## Computed effective hole masses of crystals that contain cadmium

We calculated effective hole masses for 8 crystals that contain cadmium. The runs used WC in SIESTA 5.4.2. Results are in the table. Note on the mass column: it is taken from the formula and was not calculated.

| crystal | structure | hole mass (mₑ) | mean atomic mass (u) |
|---|---|---|---|
| MgZnCdS3 | P3m1 | 0.45 | 49.7 |
| Mg3CdSe2S2 | Cm | 0.54 | 50.9 |
| MgZnCdSe3 | P3m1 | 0.29 | 73.2 |
| Mg2ZnCdO4 | R3m | 1.17 | 36.3 |
| K4CdP2 | R-3m | 2.09 | 47.2 |
| K4CdAs2 | R-3m | 1.79 | 59.8 |
| MgZnCdTe3 | P3m1 | 0.23 | 97.5 |
| Mg3ZnCd2Te6 | Cm | 0.25 | 94.1 |

K4CdP2 has the largest effective hole mass in the table, at 2.09 mₑ. MgZnCdTe3 has the smallest, at 0.23 mₑ. Crystals with a larger effective hole mass mostly have a lower mean atomic mass.

K4CdAs2 and MgZnCdS3 go against this. K4CdAs2 has the larger effective hole mass (1.79 mₑ against 0.45 mₑ), yet its mean atomic mass is higher: 59.8 u against 49.7 u. Moving down the group in MgZnCdS3 0.45 mₑ, MgZnCdSe3 0.29 mₑ, MgZnCdTe3 0.23 mₑ, the effective hole mass decreases every time. Grouped by whether they contain zinc: mean effective hole mass is 0.48 mₑ for the 5 that do and 1.47 mₑ for those that do not.